# Maximum gap near the Fermi level, maximum atomic spin moment, defect formation energy and maximum shift of a host atom of point defects in crystals that contain chlorine

Table lists 6 point defects in crystals that contain chlorine with maximum gap near the Fermi level, maximum atomic spin moment, defect formation energy and maximum shift of a host atom, calculated with PBEsol in VASP 6.6.1.

| crystal | crystal structure | defect | max. gap near the Fermi level (eV) | max. spin moment of an atom (μB) | defect formation energy (eV) | max. shift of a host atom (Å) |
|---|---|---|---|---|---|---|
| CsNiCl3 | P6_3/mmc | Cs interstitial, cell of 31 atoms | 0.3 | 1.4 | 0.309 | 1.211 |
| CsCl | CsCl type | Cl interstitial, cell of 33 atoms | 3.3 | 0.4 | 1.152 | 0.644 |
| Rb2SnCl6 | Fm-3m | Cl-on-Sn antisite, cell of 36 atoms | 0.8 | 0.3 | 7.203 | 0.318 |
| Cs2ScAgCl6 | Fm-3m | Cs vacancy, cell of 29 atoms | 3.2 | 0.1 | 4.989 | 0.107 |
| NaCl | rock salt | Na vacancy, cell of 53 atoms | 5.0 | 0.1 | 1.347 | 0.099 |
| LiCl | Immm | Cl vacancy, −2% biaxial strain in the (110) plane, cell of 31 atoms | 3.9 | 0.0 | 0.819 | 0.048 |

The Na vacancy in NaCl has the largest maximum gap near the Fermi level in the table, 5.0 eV. The Cs interstitial in CsNiCl3 has the smallest, 0.3 eV. Crystals with a larger maximum gap near the Fermi level mostly have a smaller maximum shift of a host atom. Counterexample: maximum gap near the Fermi level of the Cl interstitial in CsCl is larger than that of the Cl-on-Sn antisite in Rb2SnCl6 (3.3 eV, 0.8 eV), yet the maximum shift of a host atom of the Cl interstitial in CsCl is larger (0.644 Å, 0.318 Å). Energies are for neutral defects, with atoms taken from or returned to the pure elements.